### Calculated work function and layer spacing of sheets that contain sulfur

I calculated the work function and layer spacing of 8 sheets that contain sulfur with rev-vdW-DF2, running CP2K 2026.2, and set out the values in the table below.

| crystal | form | work function (eV) | layer spacing (Å) |
|---|---|---|---|
| Ta2PdS6 | 2 layers | 5.63 | 5.8185 |
| ZrSnS4 | 4 layers | 6.73 | 5.7546 |
| TaNbSe2S2 | 2 layers | 5.97 | 6.2992 |
| HfNbS4 | 2 layers | 5.70 | 5.8457 |
| TaWS4 | 2 layers | 5.94 | 6.0386 |
| NbWS4 | 2 layers | 6.11 | 6.0398 |
| NbS2 | 4 layers | 6.30 | 6.0647 |
| TiSnS4 | 2 layers | 6.47 | 5.6988 |

Of the crystals in the table, ZrSnS4 has the largest work function, 6.73 eV, and Ta2PdS6 the smallest, 5.63 eV. Between work function and layer spacing the table shows no evident connection. Among the crystals that contain tantalum, of which there are 3, the work function averages 5.85 eV, while among the rest it averages 6.26 eV.